Calculated density, longitudinal speed of sound and shear modulus of crystals that contain phosphorus

We calculate the density, longitudinal speed of sound and shear modulus of 9 crystals that contain phosphorus with PET-MAD-S 1.6, using UPET, and collect the results in the table below. The mean atomic mass needs no calculation, since the formula fixes it.

```
crystal               density (g/cm³)  longitudinal speed of sound (km/s)  mean atomic mass (u)  shear modulus (GPa)
BeGeAsP (I2_12_12_1)            4.161                               6.020                 46.88                56.32
Al2GaIn2P5 (R3m)                3.753                               5.765                 50.82                38.95
NbP (I4_1md)                    6.436                               6.820                 61.94                97.83
Al5In2Sb3AsP3 (Cm)              4.141                               5.006                 64.12                32.65
In2PN (Pmc2_1)                  5.672                               5.046                 68.66                39.62
HgPdP4 (Pc)                     6.456                               4.193                 71.82                27.80
In3SbP2 (C222_1)                5.134                               4.240                 88.03                26.91
W3P2N (R32)                    13.332                               5.702                104.58               125.58
AlGa3Bi3P (Cm)                  6.422                               3.619                111.76                27.77
```

Most crystals that have a higher longitudinal speed of sound also show a higher shear modulus. The tendency does not hold for BeGeAsP and W3P2N. With 6.020 km/s against 5.702 km/s, BeGeAsP has the higher longitudinal speed of sound, yet its shear modulus (56.32 GPa) is lower than that of W3P2N (125.58 GPa). Al2GaIn2P5 and W3P2N have nearly the same longitudinal speed of sound (5.765 km/s and 5.702 km/s), but clearly different shear moduli (38.95 GPa and 125.58 GPa).